Calculated net spin moment per atom, degree of spin polarisation near the Fermi level and density of states near the Fermi level of crystals of four elements

For 11 crystals of four elements, the net spin moment per atom, degree of spin polarisation near the Fermi level and density of states near the Fermi level listed here come from calculations with WC, carried out in SIESTA. The mean atomic mass shown alongside follows from the formula alone and is not a calculated result.

| crystal | structure | net moment per atom (μB) | degree of spin polarisation (%) | DOS within 0.2 eV of the Fermi level (states/eV per atom) | mean atomic mass (u) |
|---|---|---|---|---|---|
| Co2Ni3PdRu2 | Pmm2 | 0.7 | 9.6 | 1.555 | 75.31 |
| MnFeCo3Ni3 | R-3m | 1.4 | 17.9 | 1.117 | 57.96 |
| MnFeCo3Pt3 | R-3m | 1.5 | 43.5 | 0.996 | 109.10 |
| MnFeCo3Pd3 | R-3m | 1.6 | 59.0 | 0.944 | 75.86 |
| Rb2KVF6 | Fm-3m | 0.2 | 100.0 | 0.754 | 37.50 |
| Ti2FeRuO6 | R3 | 0.4 | 98.0 | 0.534 | 34.86 |
| KFe2BiAs | I4mm | 0.8 | 11.8 | 0.470 | 86.94 |
| Ca2LiRuO6 | I4/m | 0.1 | 39.8 | 0.453 | 28.42 |
| Li2HfCoP2 | P-4m2 | 0.1 | 30.8 | 0.393 | 52.21 |
| NbFeSn2O6 | P4/mmm | 0.4 | 41.7 | 0.303 | 48.22 |
| Sr2HfRuO6 | I4/m | 0.2 | 93.7 | 0.269 | 55.08 |

When only one element changes, down a group of the periodic table, the net spin moment per atom goes up at some steps and down at others: MnFeCo3Ni3 1.4 μB, MnFeCo3Pd3 1.6 μB, MnFeCo3Pt3 1.5 μB. There is a general trend linking the two properties. Crystals whose mean atomic mass is higher mostly have a net spin moment per atom that is larger too. Not every crystal follows suit. Although Li2HfCoP2 exceeds Ti2FeRuO6 in mean atomic mass, with 52.21 u against 34.86 u, its net spin moment per atom of 0.1 μB is smaller than that of Ti2FeRuO6, which is 0.4 μB.